## Values of formation energy, band gap and mean nearest-neighbour distance in a set of crystals of space group P2/m

The table lists the formation energy, band gap and mean nearest-neighbour distance of 8 crystals of space group P2/m, calculated with PBE+D3 in CP2K.

```
crystal,formation energy (eV/atom),band gap (eV),mean nearest-neighbour distance (Å)
Al5Hg,0.0916,0.000,2.7989
Al5Cd,0.0614,0.000,2.8118
GeSn3Te8,-0.1092,0.000,3.0195
LiGaSeS,-0.9045,0.801,2.5604
GeSn3S8,-0.3613,0.836,2.5328
Si2GeSnO8,-2.0076,2.033,1.8343
NaGaH4O4,-1.3339,2.933,1.2111
LiGaH4O4,-1.3882,3.154,1.1856
```

The band gap is usually smaller where the mean nearest-neighbour distance is larger. Of all entries, GeSn3Te8 has the largest mean nearest-neighbour distance, at 3.0195 Å, and LiGaH4O4 the smallest mean nearest-neighbour distance, at 1.1856 Å.